## Calculated band gaps for crystals that contain tellurium

This table holds calculated band gaps for 10 crystals that contain tellurium. The method was SCAN, and the program was GPAW 26.7.0. The crystal structures were relaxed beforehand with rev-vdW-DF2. The mean atomic masses are fixed by the formulas and were not calculated.

```
crystal     structure  band gap (eV)  mean atomic mass (u)
PtTe2       CdI2 type          0.000                150.09
WMo3Te8         P-6m2          0.785                124.37
TaMo3Te8        P-6m2          0.000                124.13
Ge2BiSbTe5       P3m1          0.315                123.78
W3MoTe4Se4       P3m1          0.570                122.81
ZrMoTe4         P-6m2          0.000                116.26
Ge2Sb2Te5       P-3m1          0.160                114.09
Mo2Te3Se         P3m1          0.709                108.95
SnTeSe           P3m1          0.000                108.43
HfMoTe2S2        P3m1          0.000                 98.96
```

Knowing the band gap of a crystal here says little about its mean atomic mass.